### Results for crystals of space group I4/mmm: Young's modulus, density, elastic constant C13 and elastic constant C33

Listed are 12 crystals of space group I4/mmm with their Young's modulus, density, elastic constant C13 and elastic constant C33, as calculated in the unnamed code with PBEsol.

| crystal | Young's modulus (GPa) | density (g/cm³) | C13 (GPa) | C33 (GPa) |
|---|---|---|---|---|
| Nb4Sn3 | 194.0 | 9.01 | 105.95 | 230.6 |
| Ta8Au | 201.9 | 17.30 | 170.56 | 283.6 |
| YSc2InN4 | 301.4 | 5.86 | 120.83 | 339.8 |
| Ti2VC3 | 493.9 | 5.34 | 127.36 | 610.8 |
| Li5BrCl4 | 54.5 | 2.50 | 19.82 | 60.0 |
| VCo2Si2 | 216.3 | 6.20 | 147.94 | 371.0 |
| Ta2Nb3CN4 | 400.8 | 11.07 | 140.66 | 632.1 |
| Ta2NbC3 | 577.3 | 12.38 | 112.16 | 771.7 |
| Al3Ag | 70.7 | 4.77 | 54.33 | 164.7 |
| AlNi2 | 144.8 | 7.12 | 178.08 | 215.2 |
| YSc2InAs4 | 106.7 | 5.64 | 39.18 | 154.4 |
| YSc2InP4 | 128.3 | 4.34 | 46.90 | 181.9 |

On the whole, a higher Young's modulus went with a higher elastic constant C33 in this table. YSc2InN4 and VCo2Si2 did not fit the tendency. YSc2InN4 had the higher Young's modulus, 301.4 GPa against 216.3 GPa, and still the lower elastic constant C33, 339.8 GPa against 371.0 GPa.

At the top of the range in Young's modulus stood Ta2NbC3 with 577.3 GPa, and at the bottom Li5BrCl4 with 54.5 GPa. Crystals that contain carbon, 3 in all, averaged 490.7 GPa in Young's modulus, against 157.6 GPa for the remaining ones.